The volume per atom, formation energy, effective electron mass and effective hole mass below were calculated for 11 crystals of space group C2/m with r2SCAN, using the unnamed plane-wave code.

| crystal | volume per atom (Å³) | formation energy (eV/atom) | electron mass (mₑ) | hole mass (mₑ) |
|---|---|---|---|---|
| HfSiGe2O8 | 9.65 | -2.4841 | 0.372 | 1.613 |
| Mg4Cd3O7 | 11.08 | -2.1476 | 0.268 | 1.243 |
| Sc5AlN6 | 10.91 | -2.0070 | 0.256 | 0.360 |
| Sc3AlN4 | 10.64 | -1.9207 | 0.313 | 0.411 |
| Ca2MgHg3O6 | 15.84 | -1.8282 | 0.553 | 1.285 |
| Sc4Al3N7 | 10.12 | -1.7819 | 0.381 | 0.444 |
| Ca2Mg4Te3S3 | 24.40 | -1.5202 | 0.458 | 0.438 |
| YSc2In2N5 | 12.54 | -1.2084 | 0.524 | 0.680 |
| Cd5PbS6 | 21.27 | -0.7331 | 0.268 | 0.570 |
| KTl2Bi3S6 | 27.30 | -0.6583 | 0.232 | 0.528 |
| Zn2Pb3Te4Se | 32.30 | -0.4278 | 0.273 | 0.414 |

Zn2Pb3Te4Se tops the table in volume per atom with 32.30 Å³, while HfSiGe2O8 is at the bottom with 9.65 Å³. Volume per atom and formation energy mostly rise together: a larger volume per atom usually means a higher formation energy. One exception is Mg4Cd3O7 compared with Sc4Al3N7: a larger volume per atom (11.08 Å³ against 10.12 Å³), but a lower formation energy (-2.1476 eV/atom against -1.7819 eV/atom). Crystals that contain sulfur (3 in the table) average 24.32 Å³ in volume per atom, the rest 14.13 Å³.